The table lists the change in volume per atom and distance to the site's neighbours of 11 carbon-doped crystals, calculated with MACE-MPA-0 in MACE.

<table>
<tr><th>crystal</th><th>crystal structure</th><th>defect</th><th>change in volume (%)</th><th>mean distance to neighbours (Å)</th></tr>
<tr><td>Si2GeN4</td><td>Cc</td><td>C-doped, cell of 28 atoms</td><td>1.2</td><td>1.8362</td></tr>
<tr><td>Sc6InN7</td><td>C2/m</td><td>C-doped, cell of 28 atoms</td><td>1.1</td><td>2.2904</td></tr>
<tr><td>InAlN2</td><td>R-3m</td><td>C-doped, cell of 28 atoms</td><td>1.0</td><td>2.2177</td></tr>
<tr><td>ZrHfN</td><td>Cmmm</td><td>C-doped, cell of 24 atoms</td><td>0.6</td><td>2.2846</td></tr>
<tr><td>Mg3BN3</td><td>P4/mmm</td><td>C-doped, cell of 56 atoms</td><td>0.6</td><td>2.1883</td></tr>
<tr><td>ZrHfTiN3</td><td>Imm2</td><td>C-doped, cell of 30 atoms</td><td>0.2</td><td>2.2186</td></tr>
<tr><td>AlN</td><td>zinc blende</td><td>C-doped, cell of 54 atoms</td><td>0.2</td><td>1.9051</td></tr>
<tr><td>Ta3B4</td><td>Immm</td><td>C-doped, cell of 35 atoms</td><td>0.0</td><td>2.1556</td></tr>
<tr><td>GaAlP2</td><td>P3m1</td><td>C-doped, cell of 36 atoms</td><td>-2.5</td><td>2.0173</td></tr>
<tr><td>Si5Ge</td><td>P3m1</td><td>C-doped, cell of 36 atoms</td><td>-3.1</td><td>2.0213</td></tr>
<tr><td>Ca3PCl3</td><td>Pm-3m</td><td>C-doped, cell of 28 atoms</td><td>-3.2</td><td>2.6268</td></tr>
</table>

No correlation between change in volume per atom and distance to the site's neighbours can be identified from these values. Among the listed crystals, change in volume per atom is largest for C-doped Si2GeN4 (1.2 %) and smallest for C-doped Ca3PCl3 (-3.2 %). Crystals that contain nitrogen (7 in total) show a mean change in volume per atom of 0.7 %, compared with -2.2 % for the others.